### Outward shift of the neighbours and maximum shift of a host atom for a set of titanium vacancies

For 6 titanium vacancies, outward shift of the neighbours and maximum shift of a host atom were calculated with PET-OMAD-S using UPET. The results are given below.

```
crystal    crystal structure                                                                 defect  mean outward shift of neighbours (Å)  max. shift of a host atom (Å)
Sc2TiAgN4              P-6m2                                           Ti vacancy, cell of 31 atoms                                   0.3                          0.465
HfTi3N4                 R-3m                             Ti vacancy (site 1 of 2), cell of 31 atoms                                   0.1                          0.081
Ti4Al7Pt                Pmmm                  Ti vacancy (next to 10 Al and 2 Ti), cell of 23 atoms                                   0.0                          0.116
TiH2                  I4/mmm  Ti vacancy, +1.6% biaxial strain in the (001) plane, cell of 23 atoms                                   0.0                          0.028
ZrTiSi2               Pmn2_1                                           Ti vacancy, cell of 31 atoms                                  −0.1                          0.123
HfTiSi4                 Amm2                                           Ti vacancy, cell of 29 atoms                                  −0.1                          0.142
```

Within this set, outward shift of the neighbours does not follow maximum shift of a host atom in any clear way.